The table below lists the bulk modulus, elastic constant C44 and linear thermal expansion coefficient at 300 K of 14 crystals of three elements, calculated with PET-OMAD-S in UPET. The mean atomic mass was obtained from the formula and not from the calculations.

| crystal | structure | mean atomic mass (u) | bulk modulus (GPa) | C44 (GPa) | linear thermal expansion at 300 K (×10⁻⁶/K) |
|---|---|---|---|---|---|
| Ba2PI | R-3m | 108 | 24.8 | 15.98 | 18.8 |
| TiTa3C4 | P4/mmm | 80 | 294.9 | 123.83 | 5.3 |
| ScGaNi2 | Heusler | 58 | 138.3 | 64.84 | 14.6 |
| Li2AlPd | F-43m | 37 | 70.7 | 47.45 | 18.0 |
| GaInAs2 | R3m | 84 | 57.4 | 25.12 | 5.3 |
| Ga3InP4 | P-4m2 | 56 | 74.1 | 49.70 | 5.1 |
| HfAl3B8 | P6/mmm | 29 | 192.4 | 54.06 | 8.8 |
| SnSiO4 | I-4 | 35 | 19.6 | 21.03 | 6.5 |
| SrZn2As2 | P-3m1 | 74 | 57.6 | 29.76 | 15.8 |
| BaRh2P2 | I4/mmm | 81 | 86.6 | 41.57 | 8.4 |
| AgInTe2 | I-42d | 119 | 40.1 | 22.17 | 11.1 |
| GaAl3N4 | P-4m2 | 26 | 191.3 | 157.95 | 3.4 |
| ScAlN2 | P3m1 | 25 | 160.9 | 69.49 | 2.9 |
| SiSn3C4 | P-43m | 54 | 147.6 | 114.32 | 3.7 |

The bulk modulus ranges from 19.6 GPa for SnSiO4 to 294.9 GPa for TiTa3C4. The data suggest that the elastic constant C44 is generally higher in crystals whose bulk modulus is higher. One departure from the trend involves HfAl3B8 and SiSn3C4: HfAl3B8 has the higher bulk modulus of the two (192.4 GPa versus 147.6 GPa) but the lower elastic constant C44 (54.06 GPa versus 114.32 GPa).